Calculated Poisson's ratio, bulk modulus, maximum zone-centre phonon frequency without LO shift and Debye temperature of crystals that contain oxygen

The following table holds calculated values. It gives the Poisson's ratio, bulk modulus, maximum zone-centre phonon frequency without LO shift and Debye temperature for 10 crystals that contain oxygen. The calculations used MACE-MPA-0+D3(BJ) in MACE.

| crystal | structure | Poisson's ratio | bulk modulus (GPa) | max. phonon at Γ, no LO shift (cm⁻¹) | elastic Debye temperature (K) |
|---|---|---|---|---|---|
| TiSiO4 | Pmmm | 0.248 | 242.17 | 890.85 | 932 |
| Ba3ZrHf2O9 | Cmmm | 0.251 | 162.17 | 759.82 | 484 |
| YGaIn2O6 | R3 | 0.326 | 154.07 | 602.23 | 441 |
| YNbO4 | P2/c | 0.318 | 151.13 | 765.02 | 488 |
| Y2TaNbO8 | P2 | 0.310 | 149.39 | 776.16 | 456 |
| Ba3Zr2SnO9 | P4/mmm | 0.255 | 148.51 | 721.33 | 496 |
| Sr2HfPbO6 | Fm-3m | 0.276 | 146.69 | 793.57 | 436 |
| YAl2InO6 | Cm | 0.308 | 137.10 | 776.23 | 514 |
| SrSc2TiO6 | Imm2 | 0.333 | 117.76 | 704.96 | 463 |
| ScBiTeO2 | I4mm | 0.323 | 92.08 | 475.49 | 280 |

Crystals with a higher Poisson's ratio mostly have a lower maximum zone-centre phonon frequency without LO shift. Y2TaNbO8 and Ba3Zr2SnO9 go against this tendency. The Poisson's ratio of Y2TaNbO8 is higher, at 0.310 against 0.255. Yet its maximum zone-centre phonon frequency without LO shift is higher, at 776.16 cm⁻¹ against 721.33 cm⁻¹. Among these crystals, the maximum zone-centre phonon frequency without LO shift is highest for TiSiO4 (890.85 cm⁻¹). It is lowest for ScBiTeO2 (475.49 cm⁻¹).